Lattice parameter a and minimum direct gap of crystals of space group P4/mmm that contain oxygen

Below are 10 crystals of space group P4/mmm that contain oxygen. The lattice parameter a and minimum direct gap shown for them are AM05+U results from VASP.

| crystal | a (Å) | minimum direct gap (eV) |
|---|---|---|
| Sr2TiSnO6 | 4.01 | 2.90 |
| TiGe2SnO6 | 3.95 | 1.90 |
| Ca2ZrTiO6 | 4.01 | 2.28 |
| WMoO6 | 3.80 | 0.35 |
| Mg2ZrTiO6 | 3.98 | 1.01 |
| Sr2ZrTiO6 | 4.05 | 2.42 |
| Ba2TiSnO6 | 4.08 | 2.28 |
| ZrTiPb2O6 | 4.06 | 2.03 |
| MgZnO2 | 2.97 | 3.26 |
| Ca2TiSnO6 | 3.96 | 3.06 |

The minimum direct gap and the lattice parameter a do not track each other here. Knowing one tells you little about the other. In the table, Ba2TiSnO6 has the largest lattice parameter a. That value is 4.08 Å. At the other end sits MgZnO2, with 2.97 Å. Now follow one group down the periodic table: Mg2ZrTiO6 3.98 Å, Ca2ZrTiO6 4.01 Å, Sr2ZrTiO6 4.05 Å. Only one element changes. The lattice parameter a rises at each step.